Table lists 16 crystals that contain silicon with transverse speeds of sound, calculated with LDA in VASP. Mean atomic mass: taken from the formula, not computed.

```
crystal                    transverse speed of sound (km/s)  mean atomic mass (u)
CrWSi4 (Cmmm)                                           4.9                    58
Si3Ge (R-3m)                                            4.4                    39
YTaSi2O8 (I-4m2)                                        4.2                    38
WSiGe (Cmmm)                                            4.0                    95
Sc3AlSi (Pm-3m)                                         4.0                    38
Si5Sn (I-4m2)                                           4.0                    43
SiPbO3 (cubic perovskite)                               3.9                    57
Si2Ge3C (I-4m2)                                         3.8                    48
CoSi2 (fluorite)                                        3.8                    38
NiRuSi2 (P2_1)                                          3.7                    54
TiSi (Cmmm)                                             3.7                    38
BaSr2Al3Si3H3 (R3)                                      3.5                    40
CaCdSi2O6 (C2/c)                                        3.3                    30
SiSn (wurtzite)                                         2.9                    73
TaSi (Cmmm)                                             2.8                   105
SiSn (Pmma)                                             2.7                    73
```

Mean atomic mass versus transverse speed of sound: no discernible pattern. The 3 crystals that contain tin average 3.2 km/s in transverse speed of sound. The others average 3.8 km/s. The highest transverse speed of sound belongs to CrWSi4 (4.9 km/s) and the lowest to SiSn (Pmma) (2.7 km/s).